**Electron affinity and minimum direct gap for films with (110) faces**

Covered here: 17 films with (110) faces, each with its electron affinity and minimum direct gap as calculated by HSEsol in VASP. Prior to these calculations, PBE was used to relax the structures.

| crystal | crystal structure | film | electron affinity (eV) | minimum direct gap (eV) |
|---|---|---|---|---|
| Ge5Sn(110) | C2/m | 7.9 Å, H-capped | 3.33 | 1.93 |
| InSb(110) | zinc blende | 11.7 Å | 3.96 | 1.02 |
| AlCuS2(110) | I-42d | 7.6 Å | 3.56 | 3.11 |
| HgTe(110) | zinc blende | 4.7 Å | 3.69 | 1.90 |
| Li3Sb(110) | Fm-3m | 13.9 Å | 2.66 | 1.64 |
| CsI(110) | – | 11 Å, Cs at the surface | 1.54 | 4.38 |
| CsRbI2(110) | – | 11 Å, Rb at the surface | 1.78 | 4.27 |
| TiPtSi(110) | half-Heusler | 10.4 Å | 3.98 | 0.54 |
| SnS(110) | Pnma | 9.5 Å | 4.23 | 1.45 |
| CsTlI2(110) | – | 11 Å, Tl at the surface | 2.87 | 3.59 |
| InAs(110) | zinc blende | 10.9 Å | 4.19 | 1.12 |
| BSb(110) | zinc blende | 3.7 Å | 3.90 | 2.35 |
| MgO(110) | rock salt | 9.0 Å | 2.40 | 3.44 |
| KI(110) | CsCl type | 9.2 Å | 1.82 | 3.89 |
| Zr2Sn3O10(110) | – | 7 Å, Zr at the surface | 3.79 | 3.31 |
| GeSe2(110) | I-42d | 12.9 Å | 4.53 | 2.34 |
| LiAgF2(110) | Pmn2_1 | 8.5 Å | 4.59 | 3.23 |

At 4.59 eV, the electron affinity of LiAgF2(110) is the largest listed. CsI(110) sits at the other end with 1.54 eV. Crystals with a larger electron affinity mostly have a smaller minimum direct gap, though there are exceptions.

Consider LiAgF2(110) and Li3Sb(110). Although the electron affinity of LiAgF2(110) is larger (4.59 eV against 2.66 eV), its minimum direct gap is larger: 3.23 eV against 1.64 eV. Splitting the table, the 4 crystals that contain iodine average 2.00 eV in electron affinity, while the others average 3.75 eV.